Young's modulus, volume per atom and effective hole mass of crystals of space group P-43m

The table lists Young's modulus, volume per atom and effective hole mass for 8 crystals of space group P-43m, calculated with r2SCAN in the unnamed code.

\begin{tabular}{lrrr}
\hline
crystal & Young's modulus (GPa) & volume per atom (Å³) & hole mass (mₑ) \\
\hline
MgBe7C4 & 343.6 & 7.55 & 0.3 \\
SiSn3C4 & 265.2 & 14.42 & 0.5 \\
ZrTi3Ni4Ge4 & 230.3 & 15.30 & 0.7 \\
Sc4Au4Ge3Sn & 123.4 & 20.79 & 0.2 \\
Cu4Br3Cl & 30.9 & 21.73 & 0.7 \\
ZnCd3Se4 & 48.5 & 27.20 & 0.3 \\
NbAu3Se4 & 44.3 & 27.85 & 0.4 \\
Hg3PbS4 & 13.3 & 28.22 & 1.4 \\
\hline
\end{tabular}

The table shows a tendency toward a smaller volume per atom in crystals with a higher Young's modulus. One exception: ZnCd3Se4, with Young's modulus 48.5 GPa, has a volume per atom of 27.20 Å³, while Cu4Br3Cl, with Young's modulus 30.9 GPa, has 21.73 Å³. So ZnCd3Se4 has the higher Young's modulus but its volume per atom is larger. Young's modulus: maximum 343.6 GPa (MgBe7C4), minimum 13.3 GPa (Hg3PbS4).